The following table gives elastic constant C33, transverse speed of sound and volume per atom for 8 crystals of two elements. These are calculated values, obtained with UPET at the PET-OMAD-S level.

\begin{tabular}{lrrrr}
\hline
crystal & structure & C33 (GPa) & transverse speed of sound (km/s) & volume per atom (Å³) \\
\hline
SiC & R-3m & 518.5 & 7.09 & 10.9 \\
BeH2 & P3\_121 & 84.3 & 5.39 & 7.3 \\
Al2S3 & R-3c & 174.5 & 4.27 & 17.1 \\
ScZn2 & I4/mmm & 121.0 & 2.71 & 16.5 \\
SiSn & wurtzite & 112.4 & 2.54 & 26.9 \\
MgPd & P4/mmm & 112.4 & 2.32 & 15.5 \\
YCu & CsCl type & 121.8 & 2.31 & 20.1 \\
Cu2Sb & P4/nmm & 167.1 & 2.01 & 15.8 \\
\hline
\end{tabular}

In this table there is no clear relationship between elastic constant C33 and transverse speed of sound. SiC shows the highest elastic constant C33 in the table, at 518.5 GPa, whilst BeH2 shows the lowest, at 84.3 GPa.